**Volume per atom, elastic constant C44, elastic constant C11 and longitudinal speed of sound of crystals that contain cadmium**

8 crystals that contain cadmium listed. Their volume per atom, elastic constant C44, elastic constant C11 and longitudinal speed of sound were calculated with PBEsol, run in GPAW 26.7.0.

| crystal | volume per atom (Å³) | C44 (GPa) | C11 (GPa) | longitudinal speed of sound (km/s) |
|---|---|---|---|---|
| NbCd3 (Cu3Au type) | 18.814 | 73.04 | 164.3 | 4.5 |
| CdSnO3 (R32) | 12.826 | 49.04 | 245.5 | 5.5 |
| Ga2CdSnAs4 (I-42m) | 25.364 | 40.71 | 89.8 | 4.3 |
| AlGaCdS4 (I-4) | 22.207 | 33.61 | 60.8 | 4.4 |
| Li2CdCl4 (spinel) | 21.071 | 17.66 | 41.1 | 4.0 |
| Cd2HgSe3 (P3m1) | 28.364 | 13.05 | 76.3 | 3.3 |
| MgCdHgSe3 (P3m1) | 27.712 | 12.73 | 76.2 | 3.5 |
| CsKCdSe2 (P-4m2) | 34.181 | 6.10 | 36.1 | 3.0 |

Most crystals here follow one pattern. The larger the volume per atom, the lower the longitudinal speed of sound. A few break it. Not all pairs follow. For Ga2CdSnAs4, volume per atom is 25.364 Å³ and longitudinal speed of sound is 4.3 km/s. For Li2CdCl4, volume per atom is 21.071 Å³ and longitudinal speed of sound is 4.0 km/s. So the larger volume per atom comes with the higher longitudinal speed of sound here. Mean volume per atom for the 3 crystals that contain selenium: 30.086 Å³. For the rest: 20.056 Å³. The volume per atom of CsKCdSe2 is the largest here, 34.181 Å³. That of CdSnO3 is the smallest, 12.826 Å³.